So what we're looking at is mean nearest-neighbour distance and surface energy for 12 films with (010) faces that contain gallium, all calculated with PET-MAD-S 1.6 in UPET.

| crystal | crystal structure | film | mean nearest-neighbour distance (Å) | surface energy (J/m²) |
|---|---|---|---|---|
| GaIn2Sb2As(010) | Imm2 | 5.7 Å | 2.79 | 0.3 |
| Ga2SeS2(010) | Cc | 6.6 Å | 2.27 | 0.4 |
| Al3GaS6(010) | Cm | 3.6 Å | 2.21 | 0.5 |
| GaIn2BiSb2(010) | Imm2 | 6.9 Å | 2.78 | 0.5 |
| Ga3InAs4(010) | Cm | 4.1 Å | 2.43 | 0.5 |
| Ga2In3As2P3(010) | Imm2 | 4.1 Å | 2.42 | 0.6 |
| AlGa3InAs5(010) | Imm2 | 8.1 Å | 2.46 | 0.7 |
| AlGaIn2P4(010) | Cm | 8.0 Å | 2.39 | 0.8 |
| AlGa2AsP2(010) | Cm | 5.9 Å | 2.35 | 0.9 |
| Al2GaAs3(010) | Imm2 | 6.1 Å | 2.44 | 0.9 |
| Ga(010) | Cmce | 11.5 Å | 2.57 | 1.0 |
| GaInN2(010) | Pmc2_1 | 11.7 Å | 1.98 | 1.6 |

So here the mean nearest-neighbour distance doesn't follow the surface energy in any obvious way.